Table of crystals of space group Fmm2 that contain phosphorus: formation energy, band gap and lattice parameter a

Calculated formation energy, band gap and lattice parameter a are given for 18 crystals of space group Fmm2 that contain phosphorus. The calculations were done with PBEsol in VASP. Unlike the other columns, the mean atomic mass is taken from the formula. No calculation is needed for it.

```
crystal        formation energy (eV/atom)  band gap (eV)  mean atomic mass (u)  a (Å)
Al2B2PN3                           −0.623            0.5                 18.57  5.960
Al4P2TeSe                          −0.143            0.0                 47.06  6.228
Sc2B2SbP3                          −0.186            0.0                 40.78  6.396
Al2B2P3N                           −0.327            0.0                 22.81  6.568
TaNb7P8                            −1.083            0.0                 67.44  6.578
In2B2SbP3                           0.152            0.0                 58.24  6.592
Al2B2SbP3                          −0.062            0.0                 36.28  7.104
Cu5PdAs2P2                          0.037            0.0                 63.59  7.524
Al2B2Sb3P                           0.200            0.0                 58.98  7.641
Rb2Ti2Cu2P3N                       −0.636            0.5                 50.07  7.656
ScAl3Ga4P8                         −0.499            1.5                 40.79  7.772
Al2Ga2AsP3                         −0.454            1.3                 45.16  7.791
AlGaAsP                            −0.422            1.1                 50.65  7.863
Al2Ga5InSb2P6                      −0.305            0.6                 59.17  8.021
Al2GaIn5P8                         −0.308            1.2                 59.10  8.077
AlIn3As2P2                         −0.268            0.6                 72.90  8.295
Al2GaIn5Sb2P6                      −0.225            0.3                 70.45  8.295
Ga2In2Sb3P                         −0.108            0.0                 95.67  8.644
```

When the crystals are compared, a higher mean atomic mass is usually matched by a larger lattice parameter a. Against this tendency, the lattice parameter a of TaNb7P8 (6.578 Å) is smaller than that of Al2Ga2AsP3 (7.791 Å), although TaNb7P8 has a higher mean atomic mass (67.44 u against 45.16 u). Of all entries, the lattice parameter a of Ga2In2Sb3P is largest (8.644 Å). That of Al2B2PN3 is smallest (5.960 Å).